Below, 16 films that contain oxygen are compared by their work function, surface energy and mean nearest-neighbour distance. Every entry is a calculated result, obtained with r2SCAN in the unnamed plane-wave code.

```
crystal           crystal structure    film  work function (eV)  surface energy (J/m²)  mean nearest-neighbour distance (Å)
Ti4CO(110)                   I4_1md   4.9 Å                3.33                   2.71                               2.0274
Sr2Ca2BiSbO(100)               I4mm  11.9 Å                3.09                   0.98                               2.7441
MoGeO2(11-20)                  R-3m   4.2 Å                3.80                   1.25                               2.0512
LaInO(100)                   P4/nmm   8.1 Å                2.82                   0.69                               2.5368
Ti6NO2(11-20)                 P-31m  10.2 Å                3.52                   2.75                               2.0392
Mo2O3(10-11)                   R-3c   9.7 Å                3.94                   2.38                               1.9937
TaMoO4(100)                    Cmmm   3.5 Å                6.20                   1.19                               1.9529
NbWO4(010)                     Cmmm  14.1 Å                4.92                   1.27                               1.9605
Mg4NiO5(100)                   C2/m  17.1 Å                4.22                   3.43                               2.0264
AlWO4(010)                   P2_1/c   4.5 Å                4.69                   1.06                               1.8054
ZrO(10-10)                    P-62m  12.1 Å                3.69                   2.47                               2.1831
Sc6In2O(111)                  Fm-3m   5.1 Å                3.99                   1.30                               2.4358
CoPdO2(10-10)                  R-3m   5.0 Å                5.80                   2.14                               1.8573
Sr2FeCuSO3(100)              P4/nmm   9.6 Å                3.27                   0.94                               2.1494
Sr2Cu3O5(100)                  Cmmm   7.8 Å                4.28                   1.04                               1.9962
WO2(100)                     rutile   7.5 Å                6.11                   1.88                               1.9341
```

The work function ranges from 2.82 eV for LaInO(100) to 6.20 eV for TaMoO4(100). Crystals with a larger work function tend to have a smaller mean nearest-neighbour distance. The tendency does not hold for Sc6In2O(111) and Ti4CO(110): Sc6In2O(111) has the larger work function, 3.99 eV against 3.33 eV, but a larger mean nearest-neighbour distance, 2.4358 Å against 2.0274 Å. The tendency is broken once more by TaMoO4(100) in comparison with AlWO4(010). Of the two, TaMoO4(100) shows the larger work function, 6.20 eV as opposed to 4.69 eV. Its mean nearest-neighbour distance of 1.9529 Å is larger than that of AlWO4(010), which is 1.8054 Å. Mo2O3(10-11) and Sc6In2O(111) have nearly the same work function, at 3.94 eV and 3.99 eV. Their mean nearest-neighbour distances, however, differ clearly: 1.9937 Å and 2.4358 Å.